# A table of densities of states near the Fermi level for crystals of space group P-3m1

For 9 crystals of space group P-3m1, densities of states near the Fermi level were computed with FLEUR at the PW91 level and are collected below. The structures used here come from relaxations with PBEsol. Unlike the other columns, the mean atomic mass comes from the formula alone. As with any such calculation, the results leave open whether all of these crystals can be made. Several exist only on paper.

```
crystal    DOS within 0.2 eV of the Fermi level (states/eV per atom)  mean atomic mass (u)
LuScMn2O6                                                        0.1                    43
ZrHf2CN2                                                         0.3                    81
Hf2TiCN2                                                         0.3                    74
Hf2NbN3                                                          0.3                    82
ZrTi2N3                                                          0.4                    38
Zr2NbN3                                                          0.4                    53
Ti2NbN3                                                          0.5                    38
NbMo2N3                                                          0.6                    54
Co2Pd                                                            0.8                    75
```

In this set, density of states near the Fermi level and mean atomic mass appear unrelated.